# Drude plasma energy, volume per atom and product of resistivity and mean free path in a set of crystals of space group P4/nmm

The table below lists the Drude plasma energy, volume per atom and product of resistivity and mean free path of 13 crystals of space group P4/nmm, as calculated with PBEsol in the unnamed code.

| crystal | Drude plasma energy (eV) | volume per atom (Å³) | resistivity × mean free path (×10⁻¹⁶ Ω m²) |
|---|---|---|---|
| IrRu | 9.566 | 13.7 | 4.2 |
| NbSiC | 8.190 | 11.7 | 6.2 |
| NbMo | 8.159 | 16.3 | 6.7 |
| Cu2Ag | 7.935 | 13.7 | 8.3 |
| TaV | 7.307 | 15.4 | 4.4 |
| MgAlSi | 6.978 | 17.8 | 10.3 |
| HfTaN | 5.358 | 14.2 | 11.7 |
| ZrTaN | 5.260 | 14.2 | 11.1 |
| TiAl | 4.474 | 16.1 | 10.3 |
| TaAu | 4.365 | 17.2 | 9.7 |
| TaVGe | 3.988 | 14.9 | 13.2 |
| TiTaN | 3.859 | 12.4 | 14.4 |
| TaVSi | 3.805 | 15.2 | 13.3 |

In general, a higher Drude plasma energy goes together with a smaller product of resistivity and mean free path. An exception is HfTaN. Its Drude plasma energy of 5.358 eV exceeds the 4.365 eV of TaAu, but its product of resistivity and mean free path, 11.7 ×10⁻¹⁶ Ω m², is larger than that of TaAu, 9.7 ×10⁻¹⁶ Ω m². A mean product of resistivity and mean free path of 12.4 ×10⁻¹⁶ Ω m² is found for the 3 crystals that contain nitrogen, compared with 8.7 ×10⁻¹⁶ Ω m² for the rest. TiTaN shows the largest product of resistivity and mean free path in the table (14.4 ×10⁻¹⁶ Ω m²), while the smallest belongs to IrRu (4.2 ×10⁻¹⁶ Ω m²).